# Results for point defects in crystals that contain titanium: density of states near the Fermi level and distance to the site's neighbours

Calculations with PBE in VASP 6.6.1 were carried out for 8 point defects in crystals that contain titanium, and the resulting density of states near the Fermi level and distance to the site's neighbours are collected below.

| crystal | crystal structure | defect | DOS within 0.4 eV of the Fermi level (states/eV per atom) | mean distance to neighbours (Å) |
|---|---|---|---|---|
| TiMn2 | P6_3/mmc | 12.5% Cr | 1.3 | 2.40 |
| TiCu | Amm2 | 8.33% Zr | 1.0 | 2.84 |
| ZrTiSi2 | P2_1/m | 6.25% Zn, +1% biaxial strain in the (100) plane | 0.4 | 2.71 |
| Ti3CN2 | P-3m1 | 16.7% Mo | 0.4 | 2.18 |
| TiTaSi2C4 | P3m1 | 25% P | 0.4 | 1.90 |
| TiTaNbN3 | P-6m2 | 16.7% Bi | 0.4 | 2.40 |
| Ti3NbC4 | R-3m | 25% P | 0.3 | 2.57 |
| Ti3Ta3Al2C4 | P-3m1 | 16.7% Ga | 0.3 | 2.98 |

The largest distance to the site's neighbours in the table is found for Ti3Ta3Al2C4 with 16.7% Ga (2.98 Å), the smallest for TiTaSi2C4 with 25% P (1.90 Å). No clear relation between the density of states near the Fermi level and the distance to the site's neighbours is found in this table.